### Values of density and lattice parameter c for a set of crystals of space group P-6m2 that contain tellurium

Here are 13 crystals of space group P-6m2 that contain tellurium with their density and lattice parameter c, calculated with r2SCAN+D3(BJ) using GPAW 26.7.0.

```
crystal	density (g/cm³)	c (Å)
ZnSnTeSe	4.75	18.0083
InTe	5.66	17.7357
AlInTe2	4.93	17.6392
GaInTe2	5.57	17.3045
MgSnTeSe	4.11	16.3752
ZrReTe2S2	7.26	13.5880
NbTeS	6.16	13.1140
ReWTe2S2	8.89	12.9471
NbInTe2Se2	6.75	12.6083
NbAlTe2Se2	6.16	12.5153
ScNbTe2Se2	5.91	12.4414
NbGaTe2Se2	6.67	12.4154
NbTlTe2Se2	7.67	12.3650
```

On the whole, the density falls as the lattice parameter c rises in this table. Against this, ZrReTe2S2 has a larger lattice parameter c than ScNbTe2Se2 (13.5880 Å against 12.4414 Å), while its density is higher: 7.26 g/cm³ against 5.91 g/cm³. The same goes for ReWTe2S2 compared with NbGaTe2Se2. Its lattice parameter c is larger, 12.9471 Å versus 12.4154 Å, but its density, at 8.89 g/cm³, is higher than the 6.67 g/cm³ of NbGaTe2Se2.